### Calculated volume per atom and maximum atomic spin moment of crystals of space group C2/m

The following table holds calculated values. It gives the volume per atom and maximum atomic spin moment for 15 crystals of space group C2/m. The calculations used PBE+U in VASP.

\begin{tabular}{lrr}
\hline
crystal & volume per atom (Å³) & max. spin moment of an atom (μB) \\
\hline
Sr2Mn3F10 & 14.4 & 4.7 \\
Mn5Re2O12 & 12.2 & 4.5 \\
Cs2Fe3AgF12 & 17.5 & 4.4 \\
Li4Fe3SbO8 & 10.0 & 4.3 \\
LuCr3Fe4O12 & 10.6 & 4.3 \\
Mn2CrCu3O6 & 11.9 & 4.0 \\
FeCuSe2O8 & 13.1 & 3.8 \\
Mn3Cd2O8 & 11.9 & 3.2 \\
Cr3CoAg4O8 & 12.2 & 3.0 \\
CoNiW2O8 & 13.1 & 2.7 \\
Sr2Cr4O9F2 & 11.9 & 2.3 \\
Ca2Ti4V2O13 & 12.5 & 1.9 \\
V2Ag3SbO6 & 14.8 & 1.9 \\
Mg2Ni9O13 & 9.5 & 1.7 \\
K2Ti7V2O19 & 12.3 & 1.0 \\
\hline
\end{tabular}

- No crystal in the table has a maximum atomic spin moment above that of Sr2Mn3F10, which is 4.7 μB. None has a maximum atomic spin moment below that of K2Ti7V2O19, which is 1.0 μB.
- Knowing the maximum atomic spin moment of a crystal here says little about its volume per atom.
- Of the crystals in the table, 3 contain vanadium. For these, the maximum atomic spin moment averages 1.6 μB. For the rest, it averages 3.6 μB.